**Formation energy and net spin moment per atom for a set of crystals that contain gallium**

This table gives calculated values of formation energy and net spin moment per atom for 7 crystals that contain gallium. The calculations were done with PBE+U in VASP 6.6.1. The mean atomic mass is included for comparison. It follows from the formula rather than from the calculations.

```json
[
  {"crystal": "GdGaPd", "structure": "Pbcm", "mean atomic mass (u)": 111.1, "formation energy (eV/atom)": -0.78, "net moment per atom (μB)": 2.5},
  {"crystal": "EuGa2In", "structure": "I4_1/amd", "mean atomic mass (u)": 101.6, "formation energy (eV/atom)": -0.38, "net moment per atom (μB)": 1.8},
  {"crystal": "Gd3Zn6Ga2", "structure": "I4mm", "mean atomic mass (u)": 91.2, "formation energy (eV/atom)": -0.33, "net moment per atom (μB)": 1.3},
  {"crystal": "GdMg16Ga12", "structure": "I-43m", "mean atomic mass (u)": 47.7, "formation energy (eV/atom)": -0.17, "net moment per atom (μB)": 0.2},
  {"crystal": "BaGdGa", "structure": "Pnma", "mean atomic mass (u)": 121.4, "formation energy (eV/atom)": -0.29, "net moment per atom (μB)": 0.0},
  {"crystal": "Eu2Ga10Pd", "structure": "I4/mmm", "mean atomic mass (u)": 85.2, "formation energy (eV/atom)": -0.44, "net moment per atom (μB)": 0.0},
  {"crystal": "Ba2VGaO5", "structure": "Ima2", "mean atomic mass (u)": 52.8, "formation energy (eV/atom)": -2.74, "net moment per atom (μB)": 0.0}
]
```

Sorting the table by net spin moment per atom does not put the formation energy into any recognisable order. Of the crystals in the table, GdMg16Ga12 has the highest formation energy, at -0.17 eV/atom, and Ba2VGaO5 has the lowest, at -2.74 eV/atom. Averaged over the 4 crystals that contain gadolinium, the formation energy is -0.39 eV/atom, compared with -1.19 eV/atom for the remaining crystals.